The table lists the bulk modulus, volume per atom and density of 11 crystals of space group P3m1 that contain sulfur, calculated with PET-OMat-S in UPET. The mean atomic mass is not a calculated result but follows directly from the chemical formula.

```
crystal	bulk modulus (GPa)	mean atomic mass (u)	volume per atom (Å³)	density (g/cm³)
Mg2Zn4SeS5	60	46	21.73	3.50
Mn2SeS	52	55	24.28	3.78
Mg2Cd4SeS5	52	61	25.75	3.96
Mg2Cd2HgS5	53	63	25.09	4.20
Mg2Cd4Te3S3	42	81	30.02	4.50
MgZnHg2S4	53	77	24.20	5.31
Cd3HgTe2S2	41	107	31.22	5.70
Mg2Hg4SeS5	49	91	26.29	5.74
Zn4Hg4SeS7	56	85	23.91	5.94
CdSnPbS3	57	89	24.23	6.11
Hg2SeS	45	128	28.92	7.35
```

A higher bulk modulus is, in most cases, accompanied by a smaller volume per atom. The trend does not hold for Mg2Cd2HgS5 and Mn2SeS. Although the bulk modulus of Mg2Cd2HgS5 is higher (53 GPa compared with 52 GPa), its volume per atom is larger, at 25.09 Å³ against 24.28 Å³. Averaged over the 3 crystals that contain zinc, the bulk modulus is 56 GPa, against 49 GPa for the other crystals.